**Minimum direct gaps of crystals of space group Fd-3m that contain oxygen**

For this exercise I calculated the minimum direct gaps of 7 crystals of space group Fd-3m that contain oxygen with PBE0@PBE, running GPAW 26.7.0, and collected the results in the table below. I took crystal structures that had already been relaxed with PBE. The mean atomic mass column is taken from the formula, not from the calculations.

```json
[
  {"crystal": "Cd2Sb2O7", "mean atomic mass (u)": 52.8, "minimum direct gap (eV)": 2.620},
  {"crystal": "Ta2Sn2O7", "mean atomic mass (u)": 64.7, "minimum direct gap (eV)": 3.479},
  {"crystal": "Ta2Pb2O7", "mean atomic mass (u)": 80.8, "minimum direct gap (eV)": 3.797},
  {"crystal": "NaRhO2", "mean atomic mass (u)": 39.5, "minimum direct gap (eV)": 3.858},
  {"crystal": "LiRhO2", "mean atomic mass (u)": 35.5, "minimum direct gap (eV)": 3.956},
  {"crystal": "Ta2Ge2O7", "mean atomic mass (u)": 56.3, "minimum direct gap (eV)": 4.355},
  {"crystal": "Ta2Cd2O7", "mean atomic mass (u)": 63.5, "minimum direct gap (eV)": 4.670}
]
```

I find no clear connection between minimum direct gap and mean atomic mass among these crystals. Among the 4 crystals that contain tantalum, the minimum direct gap averages 4.075 eV. The remaining crystals average 3.478 eV. I expected a steady trend along Ta2Ge2O7 4.355 eV, Ta2Sn2O7 3.479 eV, Ta2Pb2O7 3.797 eV, a series in which just one element moves down a group, but the minimum direct gap changes direction.